**Crystals of space group R3m and their density, formation energy, elastic constant C13 and Poisson's ratio**

We calculated density, formation energy, elastic constant C13 and Poisson's ratio for 9 crystals of space group R3m with PET-MAD-S 1.6, using UPET, and put the results in the table below.

| crystal | density (g/cm³) | formation energy (eV/atom) | C13 (GPa) | Poisson's ratio |
|---|---|---|---|---|
| InTlPN | 7.15 | 0.2835 | 52 | 0.3306 |
| MgSnCS | 3.78 | 0.2597 | 24 | 0.3021 |
| TlSiP | 5.89 | 0.1482 | 35 | 0.2865 |
| Ge9Sn | 5.29 | 0.0272 | 30 | 0.2608 |
| Al3B2AsP4 | 2.88 | −0.2836 | 48 | 0.2252 |
| Al5In2As5P2 | 4.01 | −0.5453 | 34 | 0.2688 |
| CdPbTeSe | 7.60 | −0.5564 | 34 | 0.3346 |
| Al3Ga2As3P2 | 3.85 | −0.5773 | 34 | 0.2486 |
| Sc3AlInN5 | 5.26 | −1.5633 | 92 | 0.2313 |

- CdPbTeSe has the highest Poisson's ratio here, 0.3346. At the other end is Al3B2AsP4, with 0.2252.
- In most cases, a crystal with a higher density also has a higher Poisson's ratio.
- One exception is Ge9Sn against MgSnCS: Ge9Sn has the higher density (5.29 g/cm³ versus 3.78 g/cm³), but its Poisson's ratio is lower, 0.2608 versus 0.3021.
- Of the crystals listed, 4 contain aluminium. Their Poisson's ratio averages 0.2435, against 0.3029 for the remaining ones.